**Table of volume per atom, degree of spin polarisation near the Fermi level, density and lattice parameter b for crystals of space group P2/m that contain selenium**

The following table gives calculated values for 8 crystals of space group P2/m that contain selenium: the volume per atom, degree of spin polarisation near the Fermi level, density and lattice parameter b, obtained with PBE+D3(BJ) in GPAW 26.7.0.

```
crystal   volume per atom (Å³)  degree of spin polarisation (%)  density (g/cm³)   b (Å)
VAlSe4                  20.205                               39              5.4  3.3956
HfVSe4                  21.458                               70              7.0  3.5354
VPtSe4                  20.009                               60              7.8  3.5711
NbVSe4                  19.889                               11              6.4  3.3851
VSbSe4                  22.450                               43              6.0  3.5980
VPtSe2S2                18.826                               64              6.9  3.4620
VInSe4                  22.002                               30              6.1  3.4912
VBiSe4                  23.126                               46              6.9  3.6355
```

There is a general trend in the table. When the density is higher, the degree of spin polarisation near the Fermi level is in most cases higher as well. The trend does not hold for NbVSe4 and VAlSe4. Although NbVSe4 has the higher density, 6.4 g/cm³ compared with 5.4 g/cm³, its degree of spin polarisation near the Fermi level of 11 % is lower than that of VAlSe4, 39 %. With 7.8 g/cm³, the density of VPtSe4 is the highest in the table. The density of VAlSe4, 5.4 g/cm³, is the lowest.